### The band gap, volume per atom and formation energy of crystals of four elements from calculation

We calculated the band gap, volume per atom and formation energy of 6 crystals of four elements with rVV10 in VASP and list the results below.

```
crystal             band gap (eV)  volume per atom (Å³)  formation energy (eV/atom)
Pb4TeSeS2 (Pm)                0.5                  31.1                       -0.54
AlGaSbAs (P3m1)               0.0                  27.5                       -0.21
AlGaSbP (P3m1)                0.0                  25.8                       -0.22
Ti2MoSi4Ge2 (C222)            0.0                  14.8                       -0.31
TiSnPb2O6 (P4mm)              1.1                  14.5                       -2.04
Hf2SiGeO8 (I-4m2)             4.4                  11.5                       -3.06
```

The band gap broadly decreases as the formation energy increases across the table.